Densities of states near the Fermi level in a set of crystals of space group I4/mmm that contain oxygen

This table collects calculated densities of states near the Fermi level for 6 crystals of space group I4/mmm that contain oxygen, obtained with rSCAN in VASP 6.6.1. Before these calculations, the structures were relaxed with a different method, PBEsol. The column for mean atomic mass follows from the formula of each crystal and does not depend on the calculations.

```
crystal,mean atomic mass (u),DOS within 0.2 eV of the Fermi level (states/eV per atom)
Pr2CuO4,58,1.78
AgPt2BiO4,96,1.00
Sr2MoO4,48,0.33
Ca2Fe2S2OF2,34,0.27
Sr2Fe2S2OF2,45,0.24
Y2CuO4,44,0.10
```

The density of states near the Fermi level ranges from 0.10 states/eV per atom for Y2CuO4 to 1.78 states/eV per atom for Pr2CuO4. As a tendency, the mean atomic mass increases with the density of states near the Fermi level, so crystals with a higher density of states near the Fermi level mostly show a higher mean atomic mass. Pr2CuO4 and AgPt2BiO4 break the pattern. The density of states near the Fermi level is 1.78 states/eV per atom for Pr2CuO4 and 1.00 states/eV per atom for AgPt2BiO4, yet the mean atomic mass of Pr2CuO4, 58 u, is lower than the 96 u of AgPt2BiO4.